Listed are 6 point defects in crystals that contain chlorine with their change in volume per atom, maximum gap near the Fermi level and maximum atomic spin moment, all calculated with PBE as implemented in the unnamed code.

| crystal | crystal structure | defect | change in volume (%) | max. gap near the Fermi level (eV) | max. spin moment of an atom (μB) |
|---|---|---|---|---|---|
| CaClF | P6_3/mmc | Sc-doped, cell of 24 atoms | 1.192 | 5.094 | 0.5 |
| CsCaCl3 | Cmmm | 16.7% Y, −1.5% biaxial strain in the (110) plane | 0.106 | 5.051 | 0.3 |
| NaLiBrCl | R3m | Te-doped, −1.5% biaxial strain in the (0001) plane, cell of 28 atoms | 2.156 | 3.050 | 0.4 |
| Cs2SnCl6 | Fm-3m | Al-doped, cell of 36 atoms | −1.214 | 2.528 | 0.1 |
| PbSbClO2 | Cmcm | Ga-doped, cell of 30 atoms | −1.211 | 1.145 | 0.2 |
| Cs2PtCl6 | Fm-3m | S-doped, cell of 36 atoms | 0.106 | 0.927 | 0.5 |

Te-doped NaLiBrCl has the largest change in volume per atom in the table (2.156 %), and Al-doped Cs2SnCl6 has the smallest change in volume per atom (−1.214 %). Crystals with a larger change in volume per atom mostly have a larger maximum atomic spin moment as well, though not without exception. Compare Te-doped NaLiBrCl with S-doped Cs2PtCl6: the change in volume per atom is 2.156 % against 0.106 %, while the maximum atomic spin moment is 0.4 μB against 0.5 μB, so the maximum atomic spin moment of Te-doped NaLiBrCl is smaller despite its larger change in volume per atom.